### Maximum gap near the Fermi level, substitution energy and change in volume per atom in tin-doped crystals, calculated values

The maximum gap near the Fermi level, substitution energy and change in volume per atom shown for these 11 tin-doped crystals come from PBE calculations run in GPAW.

| crystal | crystal structure | defect | max. gap near the Fermi level (eV) | substitution energy (eV) | change in volume (%) |
|---|---|---|---|---|---|
| LiBeAs | P4/nmm | Sn-doped, cell of 24 atoms | 0.474 | 1.8 | 2.4 |
| Ga3AlAs4 | P3m1 | Sn-doped, cell of 32 atoms | 0.211 | 1.4 | 2.3 |
| CdPtF6 | R-3 | Sn-doped, cell of 32 atoms | 2.045 | -5.6 | 2.2 |
| InF3 | R-3c | Sn-doped, cell of 32 atoms | 3.429 | 1.0 | 2.0 |
| Si | C2/m | Sn-doped, cell of 32 atoms | 0.381 | 0.3 | 1.9 |
| GaAlAs2 | P-4m2 | Sn-doped, +2% biaxial strain in the (001) plane, cell of 32 atoms | 0.483 | 1.6 | 1.5 |
| Si3Ge4 | R3m | Sn-doped, cell of 42 atoms | 0.399 | 0.3 | 1.1 |
| InCuSeS | R3m | Sn-doped, cell of 28 atoms | 0.248 | 1.0 | 1.0 |
| AlInP2 | R3m | Sn-doped, cell of 28 atoms | 1.237 | 1.2 | 0.3 |
| Al5SbAs4 | I-4 | Sn-doped, cell of 40 atoms | 1.254 | 1.6 | 0.2 |
| Al3BiO6 | R3 | Sn-doped, cell of 40 atoms | 1.431 | 0.0 | -0.7 |

Sorting the table by substitution energy leaves the maximum gap near the Fermi level without a clear pattern. At 3.429 eV, the maximum gap near the Fermi level of Sn-doped InF3 is the largest in the table. That of Sn-doped Ga3AlAs4, at 0.211 eV, is the smallest.